For 6 crystals with the zinc-blende structure, cohesive energies were calculated with RPA@HF in VASP. The table sums up what came out. All structures used here come from an earlier relaxation with HSE06. Mean atomic mass is listed for reference only. It comes from the formula, not from the calculations.

| crystal | mean atomic mass (u) | cohesive energy (eV/atom) |
|---|---|---|
| MgS | 28 | 3.78 |
| GaP | 50 | 3.37 |
| MgSe | 52 | 3.38 |
| CdS | 72 | 2.59 |
| CdSe | 96 | 2.32 |
| GaSb | 96 | 2.70 |

- The cohesive energy is highest for MgS, at 3.78 eV/atom, and lowest for CdSe, at 2.32 eV/atom.
- Sorting by cohesive energy mostly sorts by mean atomic mass in reverse: crystals with a higher cohesive energy generally show a lower mean atomic mass.
- MgSe goes against this: its cohesive energy is higher than that of GaP (3.38 eV/atom against 3.37 eV/atom), yet its mean atomic mass is higher (52 u against 50 u).